## Films with (100) faces that contain silicon: calculated density of states near the Fermi level and work function

We compute the density of states near the Fermi level and work function of 7 films with (100) faces that contain silicon with PBEsol, using SIESTA, and collect the results in the table below. The crystal structures come from a prior relaxation with r2SCAN.

| crystal | crystal structure | film | DOS within 0.2 eV of the Fermi level (states/eV per atom) | work function (eV) |
|---|---|---|---|---|
| HfVSi(100) | P4/nmm | 3.6 Å | 1.217 | 3.6 |
| Ru2Si(100) | Pnma | 5.2 Å | 1.065 | 4.3 |
| NbWSi2Ge2(100) | C2/m | 4.1 Å | 0.824 | 4.4 |
| CoNi2Si6(100) | I4/mmm | 7.6 Å | 0.257 | 4.9 |
| TiNbSi2Ge2(100) | C2 | 6.4 Å | 0.552 | 4.1 |
| BaPtSi3(100) | I4mm | 6.6 Å | 0.526 | 3.4 |
| Ti2NiPtSi2(100) | Pmn2_1 | 3.7 Å | 0.846 | 4.2 |

No systematic connection between density of states near the Fermi level and work function appears in these data.